For 10 crystals with the cubic Laves structure, the lattice parameters a were calculated with LDA, using GPAW, and the results are collected in the following table. Unlike the other quantities, the mean atomic mass is not calculated but derived from the chemical formula.

| crystal | mean atomic mass (u) | a (Å) |
|---|---|---|
| CsBi2 | 183.62 | 9.519 |
| RbBi2 | 167.81 | 9.410 |
| KBi2 | 152.35 | 9.276 |
| NaBi2 | 146.98 | 9.200 |
| LaAl2 | 64.29 | 7.999 |
| BaRh2 | 114.38 | 7.740 |
| YAl2 | 47.62 | 7.736 |
| NaPt2 | 137.72 | 7.401 |
| NaCu2 | 50.03 | 7.009 |
| NbCo2 | 70.26 | 6.592 |

In general, the lattice parameter a increases with the mean atomic mass, although the correspondence is not strict. One departure concerns NaPt2 and LaAl2. With a mean atomic mass of 137.72 u, NaPt2 exceeds LaAl2 (64.29 u), while its lattice parameter a, at 7.401 Å, is smaller than that of LaAl2, at 7.999 Å. The 4 crystals that contain bismuth have a mean lattice parameter a of 9.351 Å, compared with 7.413 Å for the remainder. The lattice parameter a is largest for CsBi2, at 9.519 Å, and smallest for NbCo2, at 6.592 Å. In the series NaBi2 9.200 Å, KBi2 9.276 Å, RbBi2 9.410 Å, CsBi2 9.519 Å, a single element is replaced by the next one down its group, and the lattice parameter a rises at each step.